Crystals that contain ruthenium: c-axis product of resistivity and mean free path, basal-plane Drude plasma energy and phonon-limited resistivity at 300 K

The table lists c-axis product of resistivity and mean free path, basal-plane Drude plasma energy and phonon-limited resistivity at 300 K for 9 crystals that contain ruthenium. All values were calculated at the PBEsol level with the unnamed code.

| crystal | c-axis product of resistivity and mean free path (×10⁻¹⁶ Ω m²) | basal-plane Drude plasma energy (eV) | resistivity from phonons at 300 K (μΩ cm) |
|---|---|---|---|
| TiCuRuW (P4mm) | 36.283 | 4.116 | 18.64 |
| AlGaRu2 (P4/mmm) | 6.004 | 7.374 | 8.42 |
| LaRuSi (P4/nmm) | 11.957 | 3.334 | 44.11 |
| PtRu (P4/nmm) | 9.690 | 8.220 | 8.71 |
| Al3Co2Ru (P4/mmm) | 19.475 | 4.604 | 6.91 |
| AlRu (WC type) | 4.713 | 5.198 | 6.10 |
| AgRhRu2 (P3m1) | 10.898 | 7.398 | 15.91 |
| LuRu2Si2 (I4/mmm) | 9.507 | 4.314 | 16.59 |
| BaRu2As2 (I4/mmm) | 31.086 | 3.199 | 26.09 |

Among the crystals listed, basal-plane Drude plasma energy is highest for PtRu and lowest for BaRu2As2, with 8.220 eV and 3.199 eV respectively. The data show a general tendency for phonon-limited resistivity at 300 K to fall as basal-plane Drude plasma energy rises. The tendency does not hold for PtRu compared with AlRu. Although PtRu has the higher basal-plane Drude plasma energy (8.220 eV, against 5.198 eV for AlRu), its phonon-limited resistivity at 300 K of 8.71 μΩ cm is higher than the 6.10 μΩ cm of AlRu. Another case: AgRhRu2 has a higher basal-plane Drude plasma energy than Al3Co2Ru (7.398 eV vs. 4.604 eV), while the phonon-limited resistivity at 300 K of AgRhRu2 (15.91 μΩ cm) is higher than that of Al3Co2Ru (6.91 μΩ cm).